Listed below are 14 crystals of space group R-3c with their mean nearest-neighbour distance and shear modulus. The values were calculated in UPET at the PET-OMat-S level.

```json
[
  {"crystal": "Al2O3", "mean nearest-neighbour distance (Å)": 1.8735, "shear modulus (GPa)": 149},
  {"crystal": "NdAlO3", "mean nearest-neighbour distance (Å)": 2.0122, "shear modulus (GPa)": 119},
  {"crystal": "VBO3", "mean nearest-neighbour distance (Å)": 1.5227, "shear modulus (GPa)": 79},
  {"crystal": "Co3C", "mean nearest-neighbour distance (Å)": 1.8759, "shear modulus (GPa)": 79},
  {"crystal": "ScBO3", "mean nearest-neighbour distance (Å)": 1.5396, "shear modulus (GPa)": 78},
  {"crystal": "Ru2O3", "mean nearest-neighbour distance (Å)": 2.0497, "shear modulus (GPa)": 54},
  {"crystal": "Al2S3", "mean nearest-neighbour distance (Å)": 2.3960, "shear modulus (GPa)": 51},
  {"crystal": "Al5Ru", "mean nearest-neighbour distance (Å)": 2.7258, "shear modulus (GPa)": 45},
  {"crystal": "Al2Se3", "mean nearest-neighbour distance (Å)": 2.5513, "shear modulus (GPa)": 37},
  {"crystal": "Ga2S3", "mean nearest-neighbour distance (Å)": 2.4185, "shear modulus (GPa)": 23},
  {"crystal": "Al5Co", "mean nearest-neighbour distance (Å)": 2.7062, "shear modulus (GPa)": 22},
  {"crystal": "In2S3", "mean nearest-neighbour distance (Å)": 2.5944, "shear modulus (GPa)": 22},
  {"crystal": "Sr3As2", "mean nearest-neighbour distance (Å)": 3.0944, "shear modulus (GPa)": 14},
  {"crystal": "Al5Cu", "mean nearest-neighbour distance (Å)": 2.7679, "shear modulus (GPa)": 12}
]
```

Crystals with a larger mean nearest-neighbour distance mostly had a lower shear modulus. NdAlO3 and ScBO3 went against this. With a mean nearest-neighbour distance of 2.0122 Å, NdAlO3 exceeded ScBO3, at 1.5396 Å, yet the shear modulus of NdAlO3 was 119 GPa and thus higher than the 78 GPa of ScBO3. For Al2O3 the mean nearest-neighbour distance was 1.8735 Å and the shear modulus 149 GPa. For Co3C the mean nearest-neighbour distance was almost the same, 1.8759 Å, while the shear modulus was clearly different, 79 GPa. Of the crystals in the table, 5 contain oxygen. Their shear modulus averaged 96 GPa, whereas the others averaged 34 GPa. The shear modulus ranged from 12 GPa for Al5Cu to 149 GPa for Al2O3.